## Computed mean nearest-neighbour distance and surface energy of films that contain nickel

The mean nearest-neighbour distance and surface energy in the following table were computed in SevenNet with SevenNet-l3i5, for 12 films that contain nickel.

| crystal | crystal structure | film | mean nearest-neighbour distance (Å) | surface energy (J/m²) |
|---|---|---|---|---|
| LaNiBN(100) | P4/nmm | 3.7 Å | 1.8129 | 1.190 |
| FeNiPt(11-20) | P3m1 | 4.0 Å | 2.2566 | 1.419 |
| Co2NiSi6(110) | Immm | 12.2 Å | 2.2964 | 1.249 |
| CoNiSi4(100) | Pmmn | 5.6 Å | 2.3115 | 1.449 |
| NiGe(100) | Pnma | 10.6 Å | 2.3720 | 1.335 |
| NiMoSi(110) | half-Heusler | 9.9 Å | 2.3803 | 1.981 |
| Al3NiPt(11-20) | P3m1 | 6.2 Å | 2.4852 | 1.387 |
| Al2NiRh(110) | P4/mmm | 8.3 Å | 2.4918 | 1.525 |
| MnAl2Ni(110) | P4/mmm | 4.0 Å | 2.5017 | 1.636 |
| MnGaNi2(100) | I4/mmm | 7.5 Å | 2.5017 | 1.565 |
| Al2NiPt(110) | P4/mmm | 10.5 Å | 2.5106 | 1.252 |
| LaAlNiSb(100) | Pmn2_1 | 8.5 Å | 2.6460 | 0.730 |

The lowest surface energy belongs to LaAlNiSb(100), at 0.730 J/m². The highest belongs to NiMoSi(110), at 1.981 J/m². The mean nearest-neighbour distance does not follow the surface energy in any obvious pattern here.